# Point defects in crystals that contain selenium: maximum shift of a host atom, defect formation energy and maximum gap near the Fermi level

This table holds calculated maximum shift of a host atom, defect formation energy and maximum gap near the Fermi level for 13 point defects in crystals that contain selenium. The method is r2SCAN+D3(BJ)-ATM, the unnamed program.

| crystal | crystal structure | defect | max. shift of a host atom (Å) | defect formation energy (eV) | max. gap near the Fermi level (eV) |
|---|---|---|---|---|---|
| WMo3Se8 | P-6m2 | W-on-Mo antisite (site 1 of 2), cell of 48 atoms | 0.01 | 0.39 | 1.0 |
| GaInSeS | P3m1 | Se-on-S antisite (next to 3 In), cell of 32 atoms | 0.03 | 0.27 | 1.1 |
| In4SeS5 | C2 | Se-on-S antisite (site 3 of 3), cell of 40 atoms | 0.10 | 0.35 | 0.8 |
| MgCdSeS | P3m1 | S-on-Se antisite, cell of 36 atoms | 0.12 | -0.35 | 2.0 |
| WSeS | – | Se vacancy, sheet, cell of 35 atoms | 0.15 | 2.65 | 1.3 |
| Mo2SeS3 | Pm | Mo vacancy (next to 4 S and 2 Se), cell of 35 atoms | 0.16 | 6.99 | 0.6 |
| Ga3InSeS3 | P3m1 | Se vacancy, cell of 31 atoms | 0.19 | 3.03 | 0.5 |
| InAgGeSe4 | I-4 | Ag vacancy, cell of 34 atoms | 0.20 | 1.30 | 1.5 |
| SrAgBiSe3 | P2_1/m | Bi vacancy, cell of 23 atoms | 0.30 | 3.51 | 1.7 |
| CdHg2Te2Se | P3m1 | Cd vacancy, cell of 23 atoms | 0.33 | 2.62 | 0.3 |
| Zn5Cd2Se2S5 | R3m | O interstitial, cell of 43 atoms | 0.56 | 0.33 | 1.8 |
| Cd3Hg2Se2S3 | R3m | Hg-on-Se antisite (next to 4 Hg), cell of 40 atoms | 0.56 | 2.07 | 0.7 |
| Hf5Se9S | P3m1 | O interstitial, cell of 46 atoms | 2.59 | -1.63 | 0.5 |

Here the maximum gap near the Fermi level says little about the maximum shift of a host atom. Of all entries, the O interstitial in Hf5Se9S has the largest maximum shift of a host atom (2.59 Å) and the W-on-Mo antisite in WMo3Se8 the smallest (0.01 Å). Each defect is neutral, and its energy counts atoms as exchanged with the pure elements.